**Outward shift of the neighbours and maximum shift of a host atom of point defects in crystals that contain molybdenum**

The following table brings together 12 point defects in crystals that contain molybdenum, with outward shift of the neighbours and maximum shift of a host atom for each, as calculated with rev-vdW-DF2 in the program VASP 6.6.1.

| crystal | crystal structure | defect | mean outward shift of neighbours (Å) | max. shift of a host atom (Å) |
|---|---|---|---|---|
| Mo2TeSe2S | P3m1 | S vacancy, cell of 23 atoms | 0.0 | 0.07 |
| MoSe2 | P6_3/mmc | Mo-on-Se antisite, cell of 24 atoms | -0.1 | 0.07 |
| WMoTe3S | P3m1 | S-on-Te antisite (site 1 of 3), +2.4% biaxial strain in the (0001) plane, cell of 24 atoms | -0.1 | 0.09 |
| WMo3Te5Se3 | P3m1 | Mo-on-Se antisite (site 2 of 3), cell of 36 atoms | -0.1 | 0.11 |
| Mo2Te2SeS | P3m1 | S-on-Mo antisite (next to 3 S and 3 Te), cell of 24 atoms | 0.1 | 0.13 |
| MoSnS4 | P-6m2 | Mo vacancy, +2.4% biaxial strain in the (0001) plane, cell of 23 atoms | 0.2 | 0.17 |
| TiMo3S8 | P-6m2 | Mo-on-S antisite (site 2 of 4), cell of 36 atoms | 0.0 | 0.25 |
| W2Mo2Se7S | Pm | Mo vacancy (next to 6 Se), cell of 23 atoms | 0.0 | 0.49 |
| WMoTe3Se | Cm | Se-on-W antisite (next to 3 Se and 3 Te), cell of 24 atoms | 0.2 | 0.59 |
| MoTe2 | P6_3/mmc | Te-on-Mo antisite, −2% biaxial strain in the (0001) plane, cell of 24 atoms | 0.3 | 0.59 |
| WMoTe2Se2 | P3m1 | Se-on-W antisite, cell of 24 atoms | 0.2 | 0.59 |
| WMoTe4 | P-6m2 | Te-on-W antisite, cell of 24 atoms | 0.3 | 0.67 |

- Among the 6 entries that contain sulfur, the mean maximum shift of a host atom is 0.20 Å, while for the others it is 0.44 Å.
- As a rule, crystals with a larger outward shift of the neighbours here also have a larger maximum shift of a host atom, though the pattern is not without exceptions.
- The comparison between the S vacancy in Mo2TeSe2S and the Mo-on-Se antisite in WMo3Te5Se3 breaks the pattern. The outward shift of the neighbours is 0.0 Å for the S vacancy in Mo2TeSe2S and -0.1 Å for the Mo-on-Se antisite in WMo3Te5Se3, but the maximum shift of a host atom of the S vacancy in Mo2TeSe2S, 0.07 Å, is smaller than the 0.11 Å found for the Mo-on-Se antisite in WMo3Te5Se3.
- Also at odds with the trend are the S-on-Mo antisite in Mo2Te2SeS and the Mo-on-S antisite in TiMo3S8. The outward shift of the neighbours of the S-on-Mo antisite in Mo2Te2SeS is larger (0.1 Å against 0.0 Å for the Mo-on-S antisite in TiMo3S8), and yet the Mo-on-S antisite in TiMo3S8 shows a maximum shift of a host atom of 0.25 Å while that of the S-on-Mo antisite in Mo2Te2SeS is 0.13 Å, so it is the S-on-Mo antisite in Mo2Te2SeS whose maximum shift of a host atom is smaller.